# Computed minimum optical phonon frequency and volume per atom for crystals of space group Pmn2_1

Calculations with PBE, carried out in the unnamed code, provided the minimum optical phonon frequency and volume per atom of the 21 crystals of space group Pmn2_1 given in the table.

| crystal | min. optical phonon at Γ (cm⁻¹) | volume per atom (Å³) |
|---|---|---|
| ZnSiO3 | -59 | 14.2 |
| LiAgF2 | 14 | 13.6 |
| HgCdTe2 | 21 | 36.6 |
| HgCdSe2 | 22 | 30.2 |
| TiWO5 | 24 | 13.5 |
| CdHgS2 | 25 | 26.4 |
| TaVO5 | 35 | 13.3 |
| TiNiGe2 | 48 | 15.0 |
| GaAlSb2 | 53 | 30.1 |
| LiAgH2 | 55 | 10.7 |
| PtIrSi2 | 58 | 14.9 |
| CdSO4 | 62 | 13.1 |
| GaInP2 | 63 | 23.5 |
| GaAlAs2 | 73 | 23.6 |
| NiRu5 | 79 | 13.4 |
| HfTiNi2Sn2 | 81 | 18.4 |
| NiPdGe2 | 82 | 15.2 |
| GaCoCuAs | 90 | 14.2 |
| NiPdSiGe | 94 | 14.5 |
| NiPdSi2 | 103 | 13.7 |
| ZrHfCN | 116 | 12.4 |

No clear relation between the minimum optical phonon frequency and the volume per atom is apparent in this table. With PBE, volumes tend to be slightly overestimated, and densities correspondingly slightly underestimated. The phonon frequencies are tabulated with imaginary modes given as negative numbers. If one of these occurs, the structure is not stable in this form.